**Gold-doped crystals: distance to the site's neighbours, maximum atomic spin moment and substitution energy**

The table below gives distance to the site's neighbours, maximum atomic spin moment and substitution energy for 10 gold-doped crystals, calculated with PBEsol using VASP.

| crystal | crystal structure | defect | mean distance to neighbours (Å) | max. spin moment of an atom (μB) | substitution energy (eV) |
|---|---|---|---|---|---|
| Al2O3 | R-3c | Au-doped, cell of 40 atoms | 2.1349 | 0.865 | 10.266 |
| Mg3ZnO4 | C2/m | Au-doped, cell of 32 atoms | 2.2897 | 0.478 | 4.793 |
| Mg2ZnO3 | P-3m1 | Au-doped, cell of 24 atoms | 2.3014 | 0.489 | 4.716 |
| NiO | R-3m | Au-doped, cell of 28 atoms | 2.3433 | 1.271 | 3.146 |
| Ba6Ni5O15 | R32 | Au-doped, cell of 26 atoms | 2.0074 | 1.458 | 2.992 |
| NbCo6Mo | P-6m2 | Au-doped, cell of 24 atoms | 2.5984 | 0.422 | 0.948 |
| Co | hcp | Au-doped, cell of 36 atoms | 2.5255 | 1.621 | 0.882 |
| NiPt | P4/mmm | Au-doped, cell of 32 atoms | 2.6566 | 0.676 | 0.447 |
| AlCoCu2 | P4mm | Au-doped, cell of 32 atoms | 2.6895 | 0.273 | 0.084 |
| Al2CoAg | P4/mmm | Au-doped, −3% biaxial strain in the (001) plane, cell of 32 atoms | 2.8188 | 0.379 | -0.494 |

Of the crystals listed, Au-doped Al2O3 has the highest substitution energy (10.266 eV) and Au-doped Al2CoAg the lowest (-0.494 eV). The substitution energy and the distance to the site's neighbours mostly move in opposite directions: a higher substitution energy usually comes with a smaller distance to the site's neighbours. Compare Au-doped Mg3ZnO4 with Au-doped Ba6Ni5O15. Although Au-doped Mg3ZnO4 has the higher substitution energy (4.793 eV, against 2.992 eV), its distance to the site's neighbours of 2.2897 Å is larger than the 2.0074 Å of Au-doped Ba6Ni5O15.

Each defect is neutral. Its energy is for atoms taken from or returned to the pure elements.